# Maximum zone-centre phonon frequency without LO shift, mean nearest-neighbour distance and elastic constant C33 of crystals of space group R3m

We calculated the maximum zone-centre phonon frequency without LO shift, mean nearest-neighbour distance and elastic constant C33 of 9 crystals of space group R3m. The method was PBEsol. The program was VASP 6.6.1. The results are collected in the table below.

| crystal | max. phonon at Γ, no LO shift (cm⁻¹) | mean nearest-neighbour distance (Å) | C33 (GPa) |
|---|---|---|---|
| Al4P3N | 680 | 2.19 | 213.3 |
| Si7Sn | 488 | 2.37 | 170.6 |
| MgTiNi2Bi2 | 257 | 2.57 | 164.3 |
| Al2In3P5 | 439 | 2.44 | 141.4 |
| ZnBeTeS | 472 | 2.33 | 141.1 |
| Y2CoAgBi2 | 190 | 2.74 | 129.5 |
| Sn2Pb3Se3S2 | 218 | 2.96 | 80.2 |
| Cd2TeS | 258 | 2.62 | 80.2 |
| Ge4TeSe3 | 143 | 2.68 | 54.6 |

The elastic constant C33 is highest for Al4P3N. Its value is 213.3 GPa. The elastic constant C33 is lowest for Ge4TeSe3. Its value is 54.6 GPa. There is a tendency in the table. Crystals with a higher maximum zone-centre phonon frequency without LO shift generally show a higher elastic constant C33. It holds for most crystals, but not necessarily for all. Not every crystal follows this trend. Compare ZnBeTeS with MgTiNi2Bi2. ZnBeTeS has the higher maximum zone-centre phonon frequency without LO shift of the two, 472 cm⁻¹ against 257 cm⁻¹. Yet its elastic constant C33 is lower, 141.1 GPa against 164.3 GPa. Look at MgTiNi2Bi2 and Cd2TeS. They nearly share the same maximum zone-centre phonon frequency without LO shift: 257 cm⁻¹ against 258 cm⁻¹. But the elastic constant C33 of MgTiNi2Bi2 is 164.3 GPa, while that of Cd2TeS is 80.2 GPa. Take the 3 crystals that contain tellurium. Their elastic constant C33 averages 92.0 GPa. The other crystals average 149.9 GPa.